# Results for crystals that contain cadmium: band gap and effective electron mass

The table below lists the band gap and effective electron mass of 10 crystals that contain cadmium, which I calculated with LAK in VASP 6.6.1. For the structures I relied on a prior relaxation with r2SCAN, a separate method from the one behind these numbers.

```
crystal      structure  band gap (eV)  electron mass (mₑ)
Cd12TeSe2S9       P31m           1.21               0.162
MgCd7Se8          P3m1           1.56               0.140
Ba2CdO3           Pnma           2.63               0.399
CdAl2O4         spinel           3.64               0.341
Cd4Si3GeN8          P1           2.12               0.290
Mg3CdO4          Pm-3m           2.13               0.294
Ga2CdO4         spinel           2.54               0.241
Cd4HgTe5           I-4           0.94               0.077
Zn2Cd3HgTe6         Cm           0.95               0.090
Zn4CdO5          I-4m2           0.91               0.171
```

I find the largest band gap for CdAl2O4, at 3.64 eV, and the smallest for Zn4CdO5, at 0.91 eV. If I compare two crystals from the table, the one with the larger effective electron mass more often than not has the larger band gap. Compare Zn4CdO5 and MgCd7Se8. The effective electron mass is 0.171 mₑ for Zn4CdO5 and 0.140 mₑ for MgCd7Se8, the band gap 0.91 eV and 1.56 eV. Here the crystal with the larger effective electron mass has the smaller band gap, contrary to the trend. Splitting the table into the 3 crystals that contain tellurium and the rest, I find mean values of band gap of 1.03 eV and 2.22 eV.